### Volume per atom and density, crystals of space group F-43m

12 crystals of space group F-43m. Columns: volume per atom and density. Values calculated with PBE, run in the unnamed plane-wave code.

| crystal | volume per atom (Å³) | density (g/cm³) |
|---|---|---|
| HfRu5 | 15.51 | 12.2 |
| B2Bi3 | 23.89 | 9.0 |
| WSi4C | 13.04 | 6.5 |
| Hg2S | 40.24 | 6.0 |
| SnH5 | 6.86 | 5.0 |
| NiCuF4 | 11.08 | 5.0 |
| AlAs4 | 23.61 | 4.6 |
| BaCaBr4 | 34.04 | 4.0 |
| Sc4AlAs | 22.17 | 3.5 |
| BeSe | 22.86 | 3.2 |
| ScGa5S | 32.44 | 3.1 |
| Al4Cu | 20.36 | 2.8 |

Hg2S has the largest volume per atom in the table, 40.24 Å³. SnH5 has the smallest, 6.86 Å³. The table gives no clear link between volume per atom and density. For reference, density in g/cm³ equals 1.6605 times the mean atomic mass in u, divided by the volume per atom in Å³.